I calculated the change in volume per atom, distance to the site's neighbours and maximum gap near the Fermi level for 9 tin-doped crystals with r2SCAN, using VASP 6.6.1, and put the results in the table below.

\begin{tabular}{lrrrrr}
\hline
crystal & crystal structure & defect & change in volume (\%) & mean distance to neighbours (Å) & max. gap near the Fermi level (eV) \\
\hline
AgSbO3 & Fd-3m & Sn-doped, cell of 40 atoms & 0.277 & 2.0499 & 0.907 \\
BPO4 & I-4 & Sn-doped, cell of 48 atoms & 5.981 & 2.0710 & 3.658 \\
GaBO3 & R-3c & Sn-doped, cell of 40 atoms & 4.198 & 2.1974 & 3.247 \\
Sc5InN6 & P2/m & Sn-doped, cell of 24 atoms & 0.324 & 2.2423 & 1.316 \\
AlGaAsP & R3m & Sn-doped, cell of 28 atoms & 1.827 & 2.5647 & 1.580 \\
Al2InP3 & P3m1 & Sn-doped, cell of 24 atoms & 2.083 & 2.5698 & 1.071 \\
Al2Hg3S6 & R3 & Sn-doped, cell of 33 atoms & 1.677 & 2.6174 & 0.675 \\
AlGa3Sb4 & Pmm2 & Sn-doped, cell of 32 atoms & -0.024 & 2.6267 & 0.585 \\
AlGaInSb3 & Cm & Sn-doped, cell of 24 atoms & 1.031 & 2.8799 & 0.201 \\
\hline
\end{tabular}

There is a general tendency for the change in volume per atom to be larger where the maximum gap near the Fermi level is larger, with some exceptions. Sn-doped AgSbO3 and Sn-doped AlGaInSb3 go against it. The maximum gap near the Fermi level of Sn-doped AgSbO3 is larger than that of Sn-doped AlGaInSb3 (0.907 eV and 0.201 eV), but the change in volume per atom of Sn-doped AgSbO3 is smaller: 0.277 % compared with 1.031 %.